### Minimum optical phonon frequency, elastic constant C12, mean nearest-neighbour distance and Debye temperature across crystals of the Cu3Au type

For 15 crystals of the Cu3Au type, we calculated the minimum optical phonon frequency, elastic constant C12, mean nearest-neighbour distance and Debye temperature with WC, using SIESTA 5.4.2, and collect the results here.

| crystal | min. optical phonon at Γ (cm⁻¹) | C12 (GPa) | mean nearest-neighbour distance (Å) | elastic Debye temperature (K) |
|---|---|---|---|---|
| Ni3Ru | 175.3 | 214.4 | 2.51 | 471 |
| Ni3Pd | 199.7 | 191.4 | 2.54 | 451 |
| NiAu3 | 101.6 | 186.9 | 2.80 | 186 |
| Fe3Au | 148.6 | 175.5 | 2.64 | 308 |
| CuAu3 | 95.3 | 173.9 | 2.82 | 220 |
| FeAu3 | 91.5 | 169.6 | 2.84 | 99 |
| AgAu3 | 108.8 | 167.3 | 2.88 | 201 |
| Ag3Au | 112.9 | 120.6 | 2.87 | 218 |
| CuAg3 | 122.9 | 117.5 | 2.80 | 265 |
| ZnAg3 | 115.1 | 108.0 | 2.83 | 250 |
| VZn3 | 181.4 | 107.2 | 2.65 | 451 |
| TiZn3 | 176.6 | 105.7 | 2.72 | 386 |
| Ag3Sn | 96.2 | 90.6 | 2.97 | 209 |
| Li3Cu | 190.1 | 26.8 | 2.75 | 317 |
| BaIn3 | 30.3 | 22.2 | 3.49 | 188 |

Of all entries, Ni3Ru has the highest Debye temperature, at 471 K, and FeAu3 the lowest, at 99 K. Crystals with a higher Debye temperature tend to have a higher minimum optical phonon frequency as well.

Ni3Ru runs against this trend: its Debye temperature is higher than that of Li3Cu (471 K against 317 K), yet its minimum optical phonon frequency, at 175.3 cm⁻¹, is lower than the 190.1 cm⁻¹ of Li3Cu. For the 6 crystals that contain gold, the mean Debye temperature is 205 K, compared with 332 K for all other entries.